Band gap and effective electron mass of crystals that contain gallium

Here we look at 18 crystals that contain gallium. For each of them the table gives the band gap and effective electron mass, calculated with LDA (VWN) in FLEUR MaX-R8.1. These calculations start from structures that had been relaxed with PBEsol, not with the method used for the values themselves. As a rule, LDA (VWN) underestimates band gaps compared with measurement.

```
crystal,structure,band gap (eV),electron mass (mₑ)
La2GaInO6,R-3,3.3,0.529
Cs2LiGaCl6,Fm-3m,2.4,0.474
ScGaCu2O4,P-3m1,1.1,0.473
GaInCu2O4,P-3m1,0.5,0.467
LuGaO3,R3c,3.4,0.363
ScAlGaInO6,R3,3.1,0.355
YScGaN3,Imm2,0.8,0.344
Sc4AlGaN6,C2/m,0.6,0.338
Sc3GaN4,R-3m,0.4,0.326
GaP,zinc blende,1.4,0.304
YGa2InO6,P-3m1,1.9,0.293
GaAlP2,P3m1,1.4,0.275
YGa2InO6,R3,2.4,0.267
LuGa2InO6,R3,2.4,0.253
AlGa2InO6,R3,2.6,0.248
ScGaN2,P3m1,2.2,0.219
ZnGa4CdO8,F-43m,2.0,0.217
GaInN2,P3m1,0.4,0.060
```

Knowing the effective electron mass of a crystal here tells us little about its band gap.